# Films that contain indium: work function and density of states near the Fermi level

For 6 films that contain indium, the work function and density of states near the Fermi level below were calculated with PBEsol in SIESTA. Structure relaxation was done separately, with r2SCAN.

| crystal | crystal structure | film | work function (eV) | DOS within 0.2 eV of the Fermi level (states/eV per atom) |
|---|---|---|---|---|
| ScInAu2(110) | Heusler | 4.7 Å | 4.055 | 0.683 |
| Cr2In(110) | I4/mmm | 10.6 Å | 4.495 | 1.001 |
| ScIn3C3(11-20) | P-6m2 | 9.5 Å | 3.353 | 0.370 |
| InPt3(311) | Cu3Au type | 7.2 Å | 4.861 | 0.849 |
| In2Ni3Bi2(001) | C2/m | 5.1 Å | 4.099 | 0.787 |
| LaInPt(10-10) | P-62m | 19.8 Å | 2.499 | 0.766 |

Density of states near the Fermi level and work function mostly rise together here. Compare Cr2In(110) and InPt3(311): the density of states near the Fermi level is 1.001 states/eV per atom against 0.849 states/eV per atom, the work function 4.495 eV against 4.861 eV, so Cr2In(110) combines a higher density of states near the Fermi level with a work function that is smaller. The density of states near the Fermi level is highest for Cr2In(110) (1.001 states/eV per atom) and lowest for ScIn3C3(11-20) (0.370 states/eV per atom).